For 8 crystals of space group F-43m that contain phosphorus, we calculated the band gaps with PBE, using Quantum ESPRESSO. The results are collected in the table below. No calculation was needed for the mean atomic mass, which is given by the formula.

| crystal | band gap (eV) | mean atomic mass (u) |
|---|---|---|
| BaCaYPO6 | 4.35 | 39.3 |
| GaAlP2 | 1.56 | 39.7 |
| AlInP2 | 1.29 | 50.9 |
| Ga8AsP7 | 1.34 | 53.1 |
| Co2CuP2I2 | 0.00 | 71.0 |
| CuRu2P2I2 | 0.00 | 83.1 |
| CuRh2P2I2 | 0.00 | 83.6 |
| CuIr2P2I2 | 0.00 | 109.1 |

Splitting the table helps here: 4 crystals contain iodine, with a mean band gap of 0.00 eV, while the other crystals average 2.13 eV. In most cases, the crystal with the larger band gap has the lower mean atomic mass. An example that does not fit is Ga8AsP7, whose band gap (1.34 eV) is larger than that of AlInP2 (1.29 eV), although its mean atomic mass (53.1 u) is higher than that of AlInP2 (50.9 u).